# Computed density, estimated Vickers hardness and mean nearest-neighbour distance for crystals of four elements

The following table gives the density, estimated Vickers hardness and mean nearest-neighbour distance of 18 crystals of four elements, as calculated with PET-OMat-S in UPET.

| crystal | structure | density (g/cm³) | estimated Vickers hardness (GPa) | mean nearest-neighbour distance (Å) |
|---|---|---|---|---|
| Al3Ga3As5P | P3m1 | 4.152 | 6.1 | 2.458 |
| Ga4Sb2AsP | Pm | 4.988 | 4.8 | 2.493 |
| In6SbAsP4 | Pm | 4.901 | 4.2 | 2.609 |
| Ga4In2As3P3 | Cm | 4.753 | 5.5 | 2.453 |
| GaInBP3 | Imm2 | 4.196 | 7.4 | 2.252 |
| Ga4In2As3P3 | P1 | 4.750 | 5.4 | 2.448 |
| Al2Ga2SbAs3 | Cmm2 | 4.441 | 5.5 | 2.523 |
| AlGa5Sb2As4 | P1 | 4.941 | 5.3 | 2.520 |
| Ga4In2AsN5 | Cm | 6.094 | 9.1 | 2.049 |
| Al4SbAsP2 | I-4 | 3.229 | 5.8 | 2.439 |
| AlGaInAs3 | Cc | 4.738 | 4.9 | 2.511 |
| AlGaIn2Sb4 | Pm | 5.090 | 3.3 | 2.734 |
| GaIn2As2P | P3m1 | 4.992 | 4.3 | 2.528 |
| B3SbAsP | Imm2 | 4.941 | 15.8 | 2.081 |
| GaIn4Sb3P2 | R3m | 5.120 | 3.3 | 2.652 |
| Al4In2P5N | Cm | 3.397 | 5.4 | 2.269 |
| Ga3InAs2N2 | P3m1 | 5.680 | 3.4 | 2.195 |
| InBSbP | R3m | 5.184 | 6.3 | 2.201 |

For the rest of the table the mean estimated Vickers hardness was 5.1 GPa, whereas for the 3 crystals that contain boron it was 9.8 GPa. A tendency was apparent for the mean nearest-neighbour distance to be smaller in crystals whose estimated Vickers hardness was higher. This did not hold for Al2Ga2SbAs3 and Ga3InAs2N2. The estimated Vickers hardness of Al2Ga2SbAs3, 5.5 GPa, exceeded that of Ga3InAs2N2, 3.4 GPa, but the mean nearest-neighbour distance of Al2Ga2SbAs3 was larger, at 2.523 Å against 2.195 Å. The calculations themselves did not show that all the crystals were attainable, and some were known only as theoretical structures.